This table covers 9 crystals that contain barium. The Debye temperature and elastic constant C11 shown for each were computed with MACE-MPA-0, and the runs were done in MACE.

| crystal | elastic Debye temperature (K) | C11 (GPa) |
|---|---|---|
| Ba3Zr2TiO9 (P-3m1) | 517.38 | 267.90 |
| BaSc2SnO6 (R3) | 457.84 | 236.70 |
| Ba2TaAsO6 (P4/mmm) | 409.50 | 236.78 |
| BaCaSn2O6 (Fm-3m) | 514.95 | 268.45 |
| BaBe3O4 (P-62c) | 593.35 | 251.59 |
| BaYAg2O5 (P4/mmm) | 282.34 | 225.84 |
| BaTiSO2 (P4/mmm) | 456.57 | 191.30 |
| KBaNbPbO6 (F-43m) | 455.03 | 240.41 |
| BaMg2P2 (P-3m1) | 388.48 | 108.31 |

The Debye temperature is highest for BaBe3O4, with 593.35 K, and lowest for BaYAg2O5, with 282.34 K. On the whole, a higher elastic constant C11 goes with a higher Debye temperature, but not in every case. Compare Ba2TaAsO6 and BaTiSO2. The elastic constant C11 is higher for Ba2TaAsO6 (236.78 GPa against 191.30 GPa), but the Debye temperature of Ba2TaAsO6 is lower (409.50 K against 456.57 K), contrary to the trend. A second exception is BaCaSn2O6 against BaBe3O4: BaCaSn2O6 has the higher elastic constant C11 (268.45 GPa against 251.59 GPa), yet its Debye temperature of 514.95 K is lower than the 593.35 K of BaBe3O4.

These calculations do not settle whether each crystal can be made. A few of them have so far been described only on paper.